Maximum gap near the Fermi level and maximum atomic spin moment of point defects in crystals that contain oxygen

This section looks at 7 point defects in crystals that contain oxygen. For each of them, the maximum gap near the Fermi level and maximum atomic spin moment were calculated with WC, using SIESTA 5.4.2. A separate method, HSE06, was used to relax the crystal structures before these calculations were made.

| crystal | crystal structure | defect | max. gap near the Fermi level (eV) | max. spin moment of an atom (μB) |
|---|---|---|---|---|
| Ba2SnO4 | I4/mmm | Bi-doped, cell of 35 atoms | 1.8 | 0.20 |
| ZrSiO4 | I4_1/a | Sb-doped, cell of 48 atoms | 2.3 | 0.27 |
| SiO2 | I-42d | Br-doped, cell of 24 atoms | 3.1 | 0.31 |
| MgMoO4 | C2/m | Ta-doped, cell of 24 atoms | 3.3 | 0.36 |
| ScV2AgO7 | C2 | Mo-doped, cell of 33 atoms | 1.8 | 0.57 |
| Sc2Ge2O7 | C2/m | In-doped, cell of 33 atoms | 3.4 | 0.64 |
| Al2O3 | R-3c | Nb-doped, cell of 70 atoms | 4.3 | 1.47 |

The maximum atomic spin moment ranges from 0.20 μB for Bi-doped Ba2SnO4 up to 1.47 μB for Nb-doped Al2O3. On the whole, the maximum gap near the Fermi level tends to be larger where the maximum atomic spin moment is larger. Mo-doped ScV2AgO7 departs from this tendency: its maximum atomic spin moment is larger than that of Br-doped SiO2 (0.57 μB against 0.31 μB), yet its maximum gap near the Fermi level is smaller (1.8 eV against 3.1 eV).